Crystals that contain selenium: effective hole mass and minimum direct gap from calculation

VASP calculations at the MS2 level supplied the effective hole mass and minimum direct gap of the 6 crystals that contain selenium collected here. The atomic positions and cell shapes were taken from r2SCAN+rVV10 relaxations done beforehand. Mean atomic masses are fixed by the formula alone and are not outputs of the calculations.

| crystal | structure | hole mass (mₑ) | mean atomic mass (u) | minimum direct gap (eV) |
|---|---|---|---|---|
| Pb4TeSe2S | Pm | 0.193 | 143.30 | 0.4 |
| Sn4TeSe2S | Pm | 0.754 | 99.06 | 0.8 |
| SnSe | Pnma | 0.304 | 98.84 | 0.9 |
| Ge4TeSe2S | Pm | 1.048 | 76.02 | 0.9 |
| GeSnSeS | P2_1/m | 0.323 | 75.59 | 1.1 |
| Se2C | Pa-3 | 1.197 | 56.65 | 2.7 |

Sorting the table by minimum direct gap reveals a broad trend: crystals with a larger minimum direct gap mostly have a lower mean atomic mass. Pb4TeSe2S has the smallest minimum direct gap in the set, 0.4 eV, while that of Se2C is the largest, at 2.7 eV. Among the 3 crystals that contain tellurium, the mean minimum direct gap is 0.7 eV, compared with 1.6 eV among the others.